### Results for films with (100) faces: work function and density of states near the Fermi level

We calculated the work function and density of states near the Fermi level of 6 films with (100) faces with rSCAN in GPAW. The table reports the results. The structures used here come from an earlier relaxation with PBEsol.

| crystal | crystal structure | film | work function (eV) | DOS within 0.2 eV of the Fermi level (states/eV per atom) |
|---|---|---|---|---|
| CeIr2P2(100) | P4/nmm | 8.2 Å | 4.13 | 0.86 |
| TiGeSb(100) | – | 7 Å, Sb at the surface | 4.32 | 0.68 |
| LaCu2Si2(100) | I4/mmm | 6.2 Å | 3.99 | 0.56 |
| AgAuPdSn(100) | Pmn2_1 | 9.4 Å | 4.75 | 0.39 |
| In5Bi3Sb2(100) | – | 12 Å, Sb at the surface | 4.36 | 0.39 |
| NbAl2Ru(100) | I-4m2 | 7.9 Å | 4.48 | 0.37 |

Where the density of states near the Fermi level is higher, the work function is usually smaller. Compare CeIr2P2(100) with LaCu2Si2(100). The density of states near the Fermi level is 0.86 states/eV per atom for CeIr2P2(100) and 0.56 states/eV per atom for LaCu2Si2(100). The work function, however, is 4.13 eV for CeIr2P2(100) and 3.99 eV for LaCu2Si2(100), so it is larger for CeIr2P2(100).